The table lists change in volume per atom, substitution energy and distance to the site's neighbours for 7 point defects in crystals that contain selenium, all calculated with MACE-MPA-0+D3(BJ) in MACE.

| crystal | crystal structure | defect | change in volume (%) | substitution energy (eV) | mean distance to neighbours (Å) |
|---|---|---|---|---|---|
| GaInSe2 | P3m1 | Bi-doped, cell of 32 atoms | 0.6 | 1.650 | 2.8617 |
| Sb2Te2Se | R-3m | As-doped, cell of 65 atoms | -0.5 | 0.942 | 2.9314 |
| SnSe2 | CdI2 type | S-doped, cell of 27 atoms | -0.9 | -0.178 | 2.6039 |
| Sc2BiSbTe2Se4 | P1 | S-doped, cell of 30 atoms | -0.9 | -0.351 | 2.6759 |
| In2CdSe4 | P-42m | Cl-doped, cell of 28 atoms | 0.0 | -0.748 | 2.7191 |
| Ga4SnSb2Se | I-42m | S-doped, cell of 32 atoms | -1.6 | -0.825 | 2.4859 |
| In5AgSe4S4 | P-42m | Al-doped, cell of 28 atoms | -1.9 | -0.853 | 2.3569 |

Bi-doped GaInSe2 has the highest substitution energy of the set, 1.650 eV, while the lowest substitution energy is that of Al-doped In5AgSe4S4, -0.853 eV. As a rule, though with exceptions, the distance to the site's neighbours is larger in crystals whose substitution energy is higher. Not every pair follows the tendency. The substitution energy of S-doped SnSe2 is higher than that of Cl-doped In2CdSe4 (-0.178 eV versus -0.748 eV), while its distance to the site's neighbours of 2.6039 Å is smaller than the 2.7191 Å of Cl-doped In2CdSe4.